# Calculated minimum direct gap, transverse speed of sound and Young's modulus for crystals of space group Amm2

The minimum direct gap, transverse speed of sound and Young's modulus shown here were obtained from PBE calculations in the unnamed plane-wave code for 12 crystals of space group Amm2.

| crystal | minimum direct gap (eV) | transverse speed of sound (km/s) | Young's modulus (GPa) |
|---|---|---|---|
| MgZr4ZnO10 | 4.4 | 3.40 | 142.07 |
| Sr2NbBiO6 | 3.4 | 1.79 | 34.53 |
| Sr2ZrTiO6 | 3.3 | 3.21 | 135.60 |
| Ca2NbBiO6 | 3.2 | 1.90 | 36.21 |
| Sr2HfTiO6 | 3.2 | 3.40 | 179.65 |
| Mg3CdSeS3 | 1.9 | 2.45 | 48.85 |
| TaAlPb2O6 | 1.7 | 2.48 | 154.33 |
| Mg2ZnCdO4 | 1.6 | 2.64 | 82.31 |
| Al4AsP3 | 1.5 | 4.12 | 113.61 |
| MgZnCd2S2O2 | 1.1 | 2.04 | 50.17 |
| Zn3CdSeS3 | 1.0 | 2.40 | 67.80 |
| Al4SbAs2P | 0.7 | 3.28 | 94.44 |

At the top end, the minimum direct gap of MgZr4ZnO10 was 4.4 eV. At the bottom end was Al4SbAs2P, with a minimum direct gap of 0.7 eV. Sorting the crystals by minimum direct gap did not bring them into any recognisable order of Young's modulus. For the 8 crystals that contain oxygen, the mean minimum direct gap came to 2.7 eV, compared with 1.3 eV for all the others.